Results for crystals that contain oxygen: cohesive energies

Calculated quantities: cohesive energies. Set: 7 crystals that contain oxygen. Method: Hartree-Fock. Program: VASP. The crystal structures were relaxed beforehand with r2SCAN+D3(BJ). Mean atomic masses are obtained from the formulas, not from the calculations.

```
crystal  structure  mean atomic mass (u)  cohesive energy (eV/atom)
SO2           Aea2                    21                      1.568
TeCO           R3m                    52                      2.306
GeO2     CdI2 type                    35                      2.592
SeCO           R3m                    36                      2.598
CSO            R3m                    20                      2.924
CO2         rutile                    15                      3.544
SiO2     CdI2 type                    20                      4.011
```

- Cohesive energy and mean atomic mass tend to move in opposite directions in this table.
- Compare SeCO (cohesive energy 2.598 eV/atom, mean atomic mass 36 u) with SO2 (cohesive energy 1.568 eV/atom, mean atomic mass 21 u). Here the crystal with the higher cohesive energy has the higher mean atomic mass.
- Of all entries, SiO2 has the highest cohesive energy, 4.011 eV/atom, and SO2 the lowest, 1.568 eV/atom.